Calculated minimum direct gaps for 9 crystals that contain titanium (PBE, GPAW). Structures were relaxed beforehand with PBEsol. Unlike the other columns, the mean atomic mass follows from the formula alone. Whether every crystal here can be made is not something these calculations show. Some are purely on paper.

\begin{tabular}{lrrr}
\hline
crystal & structure & minimum direct gap (eV) & mean atomic mass (u) \\
\hline
TiNbAlO6 & P4\_2nm & 2.0 & 29.31 \\
SrMgTi2O6 & P4mm & 2.4 & 30.37 \\
SrTi2SnO6 & Fm-3m & 1.6 & 39.81 \\
HfTi2O6 & P-3m1 & 1.7 & 41.14 \\
BaSrTi2O6 & Cm & 2.4 & 41.67 \\
BaTiO3 & P4mm & 2.3 & 46.64 \\
Ba2ZrTiO6 & Amm2 & 3.1 & 50.97 \\
Hf2TiO6 & I4/mmm & 1.5 & 55.65 \\
Cs2TiCl6 & Fm-3m & 2.3 & 58.49 \\
\hline
\end{tabular}

In this table the mean atomic mass and the minimum direct gap show no clear relation. The mean atomic mass hardly differs between HfTi2O6 (41.14 u) and BaSrTi2O6 (41.67 u), yet the minimum direct gap does: 1.7 eV against 2.4 eV. The largest minimum direct gap in the table is that of Ba2ZrTiO6 (3.1 eV), the smallest that of Hf2TiO6 (1.5 eV). Mean minimum direct gap: 2.6 eV for the 3 crystals that contain barium, 1.9 eV for the rest.